## A table of surface energy and minimum direct gap for films that contain carbon

Using r2SCAN+D3(BJ) in the unnamed code, we calculated the surface energy and minimum direct gap of 6 films that contain carbon, and the results are listed below.

| crystal | crystal structure | film | surface energy (J/m²) | minimum direct gap (eV) |
|---|---|---|---|---|
| SiC(100) | C2/m | 10.0 Å | 1.6 | 1.4 |
| CdCN2(11-20) | R-3m | 12.3 Å | 0.7 | 2.6 |
| Ag2CO3(001) | P2_1/m | 9.8 Å | 0.6 | 1.6 |
| RbSrCO3F(11-20) | P-6m2 | 5.3 Å | 0.6 | 4.2 |
| ZnCN2(110) | I-42d | 12.4 Å | 0.5 | 3.9 |
| CO2(001) | P4_12_12 | 8.5 Å | -0.4 | 6.5 |

At the top end of the minimum direct gap range sits CO2(001) with 6.5 eV, and at the bottom end sits SiC(100) with 1.4 eV. In most cases, the crystals with a higher surface energy show a smaller minimum direct gap. Exceptions exist. For CdCN2(11-20), the surface energy is 0.7 J/m² and the minimum direct gap 2.6 eV, for Ag2CO3(001) they are 0.6 J/m² and 1.6 eV, so the surface energy of CdCN2(11-20) is higher while its minimum direct gap is larger.